### Calculated mean nearest-neighbour distance, formation energy and density across crystals that contain zirconium

The values of mean nearest-neighbour distance, formation energy and density in the table come from r2SCAN calculations in GPAW 26.7.0 on 15 crystals that contain zirconium.

| crystal | mean nearest-neighbour distance (Å) | formation energy (eV/atom) | density (g/cm³) |
|---|---|---|---|
| ZrSiO4 (F-43m) | 1.68 | −3.18 | 2.18 |
| ZrWN2 (P-6) | 2.10 | −1.16 | 10.77 |
| ZrTiSn2O6 (P4/mmm) | 2.15 | −2.39 | 5.99 |
| ZrVN2 (R-3m) | 2.16 | −1.47 | 6.81 |
| Sr2ZrNbO6 (P4/mmm) | 2.20 | −3.31 | 5.54 |
| ZrHf2CN2 (P-3m1) | 2.29 | −1.70 | 11.19 |
| ZrSi3Ge4 (Cm) | 2.45 | 0.00 | 5.16 |
| ZrTiV4Si12 (P2) | 2.50 | −0.44 | 4.64 |
| ZrWSn2Se4S4 (P2) | 2.52 | −0.72 | 5.26 |
| ZrS2 (P2_1/c) | 2.54 | −1.79 | 4.17 |
| ZrSi (Pnma) | 2.60 | −0.99 | 5.61 |
| ZrHfTi2Si4Ge4 (P2) | 2.60 | −0.45 | 6.62 |
| Zr3Hf2Ti3Si8 (Pmm2) | 2.65 | −0.51 | 6.15 |
| Zr10AlGaPb6 (P-31m) | 2.89 | −0.52 | 9.38 |
| ZrAg (R-3m) | 3.00 | 0.12 | 8.28 |

- Of all entries, ZrHf2CN2 has the highest density, at 11.19 g/cm³, and ZrSiO4 has the lowest, at 2.18 g/cm³.
- Across the table, the density gives no clear guide to the mean nearest-neighbour distance.
- For the 3 crystals that contain nitrogen, the mean density is 9.59 g/cm³, while the remaining crystals average 5.75 g/cm³.